## Minimum direct gaps for a set of crystals of space group P6_3/mmc

The table below lists the minimum direct gaps of 14 crystals of space group P6_3/mmc, as calculated with HSEsol in VASP. The calculations were performed on structures previously relaxed with PBE. It should be kept in mind that the mean atomic mass depends only on the formula and is not a computed result.

| crystal | minimum direct gap (eV) | mean atomic mass (u) |
|---|---|---|
| GaInO3 | 3.054 | 47 |
| CaGa2P2 | 1.370 | 48 |
| GaCuO2 | 3.461 | 41 |
| BaHfS3 | 0.842 | 82 |
| AgBiO2 | 2.659 | 87 |
| InCuO2 | 2.367 | 53 |
| SiO2 | 7.163 | 20 |
| AlInO3 | 4.000 | 38 |
| ScInO3 | 3.599 | 42 |
| ScN | 2.232 | 29 |
| NaBiO2 | 2.708 | 66 |
| BaZrS3 | 0.634 | 65 |
| LaAlO3 | 4.811 | 43 |
| C | 6.283 | 12 |

- As a rule, though not without exceptions, the mean atomic mass is lower for those crystals whose minimum direct gap is larger.
- An exception to this is found in GaInO3 and ScN. The minimum direct gap of GaInO3 is larger (3.054 eV against 2.232 eV), yet its mean atomic mass is higher, at 47 u compared with 29 u.
- The minimum direct gap ranges from 0.634 eV for BaZrS3 to 7.163 eV for SiO2.